**Elastic constant C11, mean nearest-neighbour distance, band gap and bulk modulus: results for crystals that contain nitrogen**

This table covers 6 crystals that contain nitrogen. Listed are elastic constant C11, mean nearest-neighbour distance, band gap and bulk modulus, calculated at the PBE level with Quantum ESPRESSO.

```
crystal   structure  C11 (GPa)  mean nearest-neighbour distance (Å)  band gap (eV)  bulk modulus (GPa)
LuAlN2       P4/mmm      412.5                                 2.24            1.0              193.02
YScInN3        I4mm      320.7                                 2.27            0.7              160.86
Y2GaInN4      P-42m      152.4                                 2.11            0.5              120.89
Hf3TiN4       Pm-3m      574.1                                 2.24            0.0              268.28
VN        rock salt      616.0                                 2.06            0.0              317.11
Nb4CN3        Pm-3m      629.7                                 2.22            0.0              308.21
```

The table shows a tendency for band gap to be smaller where elastic constant C11 is higher. An exception: LuAlN2 has an elastic constant C11 of 412.5 GPa against 152.4 GPa for Y2GaInN4, so the higher value, but a band gap of 1.0 eV against 0.5 eV, which is larger.